**Calculated distance to the site's neighbours and change in volume per atom: point defects in crystals that contain aluminium**

The table below collects the distance to the site's neighbours and change in volume per atom for 10 point defects in crystals that contain aluminium, computed with HSE06 in VASP 6.6.1.

| crystal | crystal structure | defect | mean distance to neighbours (Å) | change in volume (%) |
|---|---|---|---|---|
| Mg2AlAgTe4 | I-42m | S-doped, cell of 40 atoms | 2.4937 | -1.89 |
| AlP | zinc blende | Ni-doped, cell of 54 atoms | 2.3009 | -0.45 |
| AlAs | zinc blende | Re-doped, cell of 54 atoms | 2.4139 | -0.06 |
| AlF3 | R-3c | O-doped, cell of 32 atoms | 1.8497 | 0.21 |
| Al2O3 | R-3c | Cu-doped, cell of 40 atoms | 1.9663 | 0.69 |
| Ti4AlN3 | P6_3/mmc | 16.7% C | 2.1153 | 0.84 |
| AlNi | CsCl type | 25% Cr | 2.4963 | 1.88 |
| LaAl3Pd2 | P6/mmm | 16.7% In | 2.7903 | 3.12 |
| AlAgS2 | P3m1 | 25% Se | 2.4878 | 4.08 |
| MgAl2O4 | Cmcm | 6.25% S | 2.2162 | 7.68 |

As for distance to the site's neighbours and change in volume per atom, I can't see a clear link between them in these numbers. Similar distance to the site's neighbours doesn't mean similar change in volume per atom, as S-doped Mg2AlAgTe4 (2.4937 Å) and AlAgS2 with 25% Se (2.4878 Å) show with a change in volume per atom of -1.89 % and 4.08 % respectively.